For 15 crystals that contain molybdenum, the density and shear modulus given below were calculated with SevenNet-l3i5+D3(BJ) in SevenNet.

```
crystal,density (g/cm³),shear modulus (GPa)
Rb3Mo2Cl9 (P6_3/mmc),3.342,6.4
Mo4Te3SeS4 (Cm),6.733,15.4
MoTeSe (P-6m2),7.599,16.3
WMo3Te2Se4S2 (Pm),7.505,17.2
WMo3Te2Se6 (Pm),7.868,17.5
Mo4TeSe6S (Pm),6.971,17.7
W3MoTe2Se6 (Pm),8.983,18.2
WMo3Te2S6 (Pm),6.697,20.1
WMo3Te2SeS5 (Pm),6.958,20.4
WMoTeSe3 (C2/m),8.518,20.5
Nb2Mo2O11 (R-3m),3.822,23.0
Mo4SeS7 (P3m1),5.375,25.8
W2Mo2SeS7 (P3m1),6.741,27.0
WMo2Se3S3 (Cm),7.177,30.1
WMo3S8 (Pm),5.823,32.4
```

The shear modulus and the density show no clear relation in this table.

These calculations say nothing about whether each crystal can be made. Some of them exist only on paper.